Films with (100) faces: mean nearest-neighbour distance and surface energy

The mean nearest-neighbour distance and surface energy given here for 8 films with (100) faces came from SevenNet-l3i5 calculations run in SevenNet 0.13.0.

```
crystal         crystal structure    film  mean nearest-neighbour distance (Å)  surface energy (J/m²)
V2CoRhGe2(100)             Pmn2_1   5.6 Å                                2.395                    1.7
NiRu2Si6(100)                Immm   3.9 Å                                2.375                    1.5
Ti2O3(100)                   Pnma  15.6 Å                                2.012                    1.3
LaNi2P2(100)               I4/mmm   5.9 Å                                2.369                    1.0
TiSiO4(100)                  Cmmm  15.7 Å                                1.808                    0.7
CuSnO2(100)                P4/nmm   5.7 Å                                2.052                    0.5
Cd2SnF6(100)               I4/mmm   5.9 Å                                2.317                    0.4
AlNO4(100)                    I-4   4.6 Å                                1.420                   −0.7
```

A higher surface energy tended to go with a larger mean nearest-neighbour distance in this table. Not every pair followed it. Ti2O3(100) had a higher surface energy than Cd2SnF6(100) (1.3 J/m² against 0.4 J/m²), but a mean nearest-neighbour distance of 2.012 Å, which was smaller than the 2.317 Å of Cd2SnF6(100). V2CoRhGe2(100) came out with the largest mean nearest-neighbour distance (2.395 Å), while AlNO4(100) had the smallest (1.420 Å).